For 9 films with (010) faces, the table gives the minimum direct gap and ionisation energy obtained from LDA calculations in SIESTA. Relaxation of the crystal structures had been done beforehand with PBEsol.

| crystal | crystal structure | film | minimum direct gap (eV) | ionisation energy (eV) |
|---|---|---|---|---|
| ZrHfO4(010) | P2_1/c | 7.3 Å | 3.6 | 7.62 |
| SiGeO4(010) | P2_1/c | 6.5 Å | 2.9 | 8.67 |
| ZnCdSe2(010) | Cm | 4.1 Å | 2.6 | 6.11 |
| Ga2Se3(010) | Cc | 5.8 Å | 1.6 | 5.63 |
| AlGaInN3(010) | Cm | 14.7 Å | 1.4 | 5.51 |
| Al2GaIn2As5(010) | Cm | 8.3 Å | 1.3 | 5.23 |
| Ca2Si2As3Br3(010) | Cm | 8.2 Å | 1.1 | 5.51 |
| Ge3TeSeS(010) | Cm | 4.0 Å | 1.0 | 4.99 |
| Si5Sn(010) | Imm2 | 17.8 Å, H-capped | 0.4 | 4.38 |

Taken over the whole table, a higher ionisation energy is mostly found together with a larger minimum direct gap. With a minimum direct gap of 3.6 eV, ZrHfO4(010) exceeds SiGeO4(010) (2.9 eV) in this respect, yet the ionisation energy of ZrHfO4(010), 7.62 eV, is lower than that of SiGeO4(010), 8.67 eV.